Calculated mean nearest-neighbour distance and density of crystals of two elements

This table holds calculated mean nearest-neighbour distance and density for 12 crystals of two elements. The calculations used PBEsol as implemented in GPAW. Mean atomic mass: from the formula, not computed.

| crystal | structure | mean nearest-neighbour distance (Å) | mean atomic mass (u) | density (g/cm³) |
|---|---|---|---|---|
| CuPt3 | I4/mmm | 2.720 | 162.20 | 18.895 |
| Ta2Mo | CdI2 type | 2.757 | 152.62 | 15.077 |
| OsSi | NiAs type | 2.436 | 109.16 | 12.565 |
| HfSe | WC type | 2.696 | 128.73 | 11.350 |
| NiRu | Pmm2 | 2.498 | 79.88 | 11.103 |
| CdAg2 | I4/mmm | 2.836 | 109.38 | 10.340 |
| CuRu2 | fluorite | 2.418 | 88.56 | 10.140 |
| CoSn | P6/mmm | 2.578 | 88.82 | 8.998 |
| Ag2Te | Cmce | 2.836 | 114.45 | 8.419 |
| BeTe | NiAs type | 2.655 | 68.31 | 6.064 |
| SiSn | Amm2 | 2.501 | 73.40 | 4.551 |
| Si5Pb | C2/m | 2.393 | 57.94 | 4.232 |

In most cases, the mean atomic mass is higher where the mean nearest-neighbour distance is larger. BeTe has a larger mean nearest-neighbour distance than OsSi (2.655 Å against 2.436 Å). Its mean atomic mass is nevertheless lower: 68.31 u against 109.16 u.